### Comparing maximum shift of a host atom and outward shift of the neighbours among aluminium vacancies

For 11 aluminium vacancies, we collect here the maximum shift of a host atom and outward shift of the neighbours as calculated with GFN1-xTB using tblite 0.8.0.

```
crystal      crystal structure                                               defect  max. shift of a host atom (Å)  mean outward shift of neighbours (Å)
Al2In3AsP4                 R3m           Al vacancy (site 1 of 2), cell of 29 atoms                          2.084                                 -0.67
GaAl3As4                    Cm           Al vacancy (site 3 of 3), cell of 31 atoms                          0.192                                 -0.18
Al3As2P                   P3m1          Al vacancy (next to 4 As), cell of 23 atoms                          0.215                                 -0.17
Al2GaAs3                  Imm2                         Al vacancy, cell of 29 atoms                          0.172                                 -0.16
GaAlAs2                   P3m1           Al vacancy (site 2 of 3), cell of 35 atoms                          0.216                                 -0.13
Al6GaAs6P                 Imm2           Al vacancy (site 3 of 6), cell of 27 atoms                          0.170                                 -0.13
Al3AsP2                   P3m1  Al vacancy (next to 3 As and 1 P), cell of 23 atoms                          0.125                                 -0.11
AlGa3As3P                 Amm2                         Al vacancy, cell of 31 atoms                          0.094                                 -0.09
Ga3AlAs4                  Amm2                         Al vacancy, cell of 31 atoms                          0.077                                 -0.07
Al4Ga2As3P3                 Pm           Al vacancy (site 2 of 4), cell of 23 atoms                          0.139                                 -0.07
Al2InP3                   Imm2                         Al vacancy, cell of 29 atoms                          0.096                                  0.04
```

The maximum shift of a host atom and the outward shift of the neighbours tend to run counter to each other, with a larger maximum shift of a host atom generally accompanied by a smaller outward shift of the neighbours. Still, there are departures from the trend, such as the Al vacancy in GaAlAs2 and the Al vacancy in GaAl3As4. Here the Al vacancy in GaAlAs2 has the larger maximum shift of a host atom, at 0.216 Å against 0.192 Å, while its outward shift of the neighbours is larger, at -0.13 Å against -0.18 Å. At one end of the range sits the Al vacancy in Al2InP3, with an outward shift of the neighbours of 0.04 Å. At the other end is the Al vacancy in Al2In3AsP4, with -0.67 Å.